**Table of transverse speed of sound and density for crystals that contain indium**

Below are the transverse speed of sound and density of 13 crystals that contain indium. All values come from calculations with PBE in VASP 6.6.1.

| crystal | structure | transverse speed of sound (km/s) | density (g/cm³) |
|---|---|---|---|
| AlInPd | half-Heusler | 1.851 | 6.837 |
| In4PN3 | P-43m | 2.641 | 6.006 |
| In2CdSe4 | spinel | 1.702 | 5.635 |
| ScAlIn2N4 | P-42m | 3.334 | 5.233 |
| ScAlIn2N4 | Cm | 3.377 | 5.207 |
| In3AsP2 | I-4m2 | 2.439 | 4.850 |
| GaIn3SbP3 | R3m | 2.457 | 4.788 |
| AlIn2As2P | Cm | 2.622 | 4.597 |
| Al2InSb3 | P3m1 | 2.353 | 4.590 |
| AlInAs2 | P3m1 | 2.589 | 4.584 |
| InP | R-3m | 2.566 | 4.537 |
| GaIn2P3 | I-4m2 | 2.854 | 4.432 |
| Al3InSb2As2 | Pmm2 | 2.636 | 4.343 |

Sorting the crystals by transverse speed of sound leaves the density without any clear order, so the two appear unrelated in this set.